### Crystals that contain lithium: formation energies

Calculations with SevenNet-l3i5+D3(BJ) in SevenNet 0.13.0 provide the formation energies of the 17 crystals that contain lithium shown in the table below. It should be kept in mind that the mean atomic mass is determined by the formula, not by the calculations.

\begin{tabular}{lrrr}
\hline
crystal & structure & formation energy (eV/atom) & mean atomic mass (u) \\
\hline
LiHO & P4/nmm & -1.60 & 8.0 \\
NaLiH2S2 & Pm & -0.80 & 16.0 \\
Li8ZrO6 & R-3 & -2.31 & 16.2 \\
Na3LiC2O6 & P-6m2 & -1.76 & 16.3 \\
Li2YBiS4 & C2/m & -1.43 & 55.0 \\
LiCdN & P2\_1/c & -0.02 & 44.5 \\
NaLiBi2O6 & R32 & -1.21 & 54.4 \\
NaLi3C2O6 & P-3m1 & -1.77 & 13.7 \\
NaLiTa2O6 & R3 & -2.57 & 48.8 \\
Li2LuBiS4 & C2/m & -1.43 & 65.8 \\
Li3AgH4 & R-3m & -0.24 & 16.6 \\
Li8GeO6 & R-3 & -2.00 & 14.9 \\
Li2MgNb2O7 & I4/mmm & -2.35 & 28.0 \\
Li3AgBr4 & R-3m & -1.42 & 56.0 \\
Li2TaNbO6 & C2 & -2.56 & 38.4 \\
KLiTaNbO6 & R3 & -2.57 & 41.6 \\
RbLiBrF & R3m & -2.20 & 47.8 \\
\hline
\end{tabular}

No clear relation between the mean atomic mass and the formation energy is evident in this table. Although the mean atomic mass of Na3LiC2O6 (16.3 u) is close to that of Li3AgH4 (16.6 u), their formation energy differs markedly: -1.76 eV/atom against -0.24 eV/atom.